## Crystals of four elements compared by density and phonon-limited resistivity at 300 K

These 13 crystals of four elements are listed with their density and phonon-limited resistivity at 300 K, which we calculated with r2SCAN in the unnamed plane-wave code.

| crystal | structure | density (g/cm³) | resistivity from phonons at 300 K (μΩ cm) |
|---|---|---|---|
| TaAlMoC | P6_3mc | 9.53 | 20.2 |
| TaAlCuAg | P4mm | 10.38 | 10.8 |
| TaWMo2N4 | Pmm2 | 12.37 | 38.2 |
| NbVCO | P3m1 | 7.10 | 27.2 |
| Al4CoNi2Ir | Pmmm | 8.17 | 11.7 |
| TiNb4CN4 | P3m1 | 7.52 | 59.2 |
| NbW2CN2 | Cm | 13.25 | 19.9 |
| Ta2Nb2CN | P3m1 | 11.57 | 20.0 |
| HfTi3CN3 | Pm-3m | 7.62 | 17.6 |
| Ta2WMoP4 | Pmm2 | 10.52 | 32.2 |
| Ti2MoSi4Ge2 | C222 | 5.80 | 18.7 |
| NbAlWC | P6_3mc | 9.49 | 18.7 |
| TiTaCN | P3m1 | 10.19 | 26.8 |

Plot density against phonon-limited resistivity at 300 K for this set and you get a scatter without an obvious trend.